We collect here the band gap, formation energy and lattice parameter a of 9 crystals of space group I-42m that contain tellurium. Each value was computed with HSE06 using the unnamed plane-wave code.

| crystal | band gap (eV) | formation energy (eV/atom) | a (Å) |
|---|---|---|---|
| Ga4GeSb2Te | 0.778 | -0.247 | 6.063 |
| Al4GeSb2Te | 1.599 | -0.279 | 6.080 |
| Cu2HgSiTe4 | 0.861 | -0.239 | 6.156 |
| CdCu2SiTe4 | 1.320 | -0.313 | 6.163 |
| MgCu2GeTe4 | 0.979 | -0.404 | 6.187 |
| MgAg2GeTe4 | 0.816 | -0.368 | 6.341 |
| Mg2GaAgTe4 | 2.136 | -0.713 | 6.440 |
| Li2HgPbTe4 | 0.640 | -0.521 | 6.457 |
| AlGaIn2Te4 | 0.248 | -0.427 | 8.538 |

AlGaIn2Te4 shows the largest lattice parameter a in the table, with 8.538 Å. Ga4GeSb2Te lies at the other end, with 6.063 Å. Where the formation energy is higher, the lattice parameter a is usually smaller.

A counterexample is found in AlGaIn2Te4 and Mg2GaAgTe4. With -0.427 eV/atom against -0.713 eV/atom, AlGaIn2Te4 has the higher formation energy. With 8.538 Å against 6.440 Å, its lattice parameter a is still larger than that of Mg2GaAgTe4. The mean lattice parameter a is 7.014 Å over the 3 crystals that contain gallium. Over all other crystals it is 6.231 Å.